## Calculated values of band gap, surface energy and density of states near the Fermi level for films that contain indium

Calculations with PBE, performed in GPAW 26.7.0, yield the band gap, surface energy and density of states near the Fermi level of the 13 films that contain indium listed below.

```
crystal        crystal structure    film  band gap (eV)  surface energy (J/m²)  DOS within 0.2 eV of the Fermi level (states/eV per atom)
InN(110)               rock salt   6.7 Å            0.0                   1.36                                                        0.2
InAuPdPt(110)               Pmm2   4.8 Å            0.0                   0.88                                                        0.4
Al2In(10-10)           CdI2 type  15.9 Å            0.0                   0.24                                                        0.4
InHg(11-20)                 R-3m   7.4 Å            0.0                   0.27                                                        0.5
NaIn(110)              CsCl type  10.7 Å            0.0                   0.18                                                        0.5
In8CuAu(010)                C222  11.9 Å            0.0                   0.38                                                        0.5
AlIn6(100)                  C2/m  17.5 Å            0.0                   0.32                                                        0.5
InAgSn(11-20)               P3m1   5.1 Å            0.0                   0.41                                                        0.5
InPb(11-20)                 R-3m  14.0 Å            0.0                   0.34                                                        0.5
SrGa2In2(010)               Imm2   7.3 Å            0.0                   0.49                                                        0.6
GaIn5Pt3(100)              I-4m2   4.5 Å            0.0                   0.76                                                        0.6
YInAg(110)                  I4mm  12.4 Å            0.0                   0.67                                                        0.7
NaIn2(10-11)              P6/mmm   5.5 Å            0.0                   0.33                                                        0.7
```

Of all crystals listed, InN(110) has the highest surface energy (1.36 J/m²) and NaIn(110) the lowest (0.18 J/m²). For the crystals in the table, the surface energy does not follow the density of states near the Fermi level in any evident way.